The table lists the c-axis product of resistivity and mean free path and longitudinal speed of sound of 9 crystals of four elements, calculated with PBEsol in the unnamed code.

```
crystal           c-axis product of resistivity and mean free path (×10⁻¹⁶ Ω m²)  longitudinal speed of sound (km/s)
InAu2SnSb (P3m1)                                                             9.9                                 2.8
NiAuSnSb (P3m1)                                                             16.2                                 3.9
CuAgIrRu (P4mm)                                                             16.6                                 5.1
WMoSiGe (P3m1)                                                              13.7                                 5.9
AlRhRuW (P4mm)                                                               8.9                                 5.9
AlWMoC (P3m1)                                                               23.8                                 6.2
TiW2CN2 (P-6m2)                                                            104.0                                 7.5
ZrNbCN (P3m1)                                                               14.2                                 8.1
Nb2VCN2 (I4mm)                                                               7.9                                 8.4
```

No consistent relation between the c-axis product of resistivity and mean free path and the longitudinal speed of sound is apparent here. For the 3 crystals that contain nitrogen, the mean longitudinal speed of sound is 8.0 km/s. For the remaining crystals it is 5.0 km/s.